Density, shear modulus and Debye temperature of crystals that contain tellurium

For 15 crystals that contain tellurium I calculated the density, shear modulus and Debye temperature with PBE, using VASP 6.6.1, and collected the results below.

```
crystal      structure  density (g/cm³)  shear modulus (GPa)  elastic Debye temperature (K)
Mg6Te3Se2S       P-62m            4.272                23.25                          272.1
SnTe         rock salt            6.205                27.41                          216.0
ZnHgTeS            R3m            6.298                19.32                          192.2
ZnCd3Te2Se2         Cm            5.439                15.73                          180.5
ZnCd2Te3            Cm            5.490                15.51                          173.0
RbKLa2Te4         C2/m            4.648                13.91                          166.3
MgHgTeSe          Pmm2            5.586                13.51                          163.6
Cd4Te3Se         P-43m            5.472                13.56                          161.4
CdPbTe2           R-3m            7.472                17.53                          161.0
Cd2HgTe2S         P3m1            5.997                13.60                          157.2
MgCdHg2Te3S         Pm            5.938                13.10                          154.4
Sb4Te3Se3         C2/m            5.747                11.55                          147.1
Cd3Hg2Te5          R3m            6.255                12.60                          143.0
LiYTe2             R3m            3.883                 3.79                           99.5
HgTe            P3_121            8.075                 7.07                           95.3
```

Crystals with a higher Debye temperature mostly have a higher shear modulus as well, though not in every case. Compare RbKLa2Te4 and CdPbTe2: RbKLa2Te4 has a Debye temperature of 166.3 K and CdPbTe2 one of 161.0 K, so RbKLa2Te4 has the higher Debye temperature. Its shear modulus is lower, though: 13.91 GPa for RbKLa2Te4, 17.53 GPa for CdPbTe2. Of all the crystals here, HgTe has the lowest Debye temperature, 95.3 K, and Mg6Te3Se2S the highest, 272.1 K.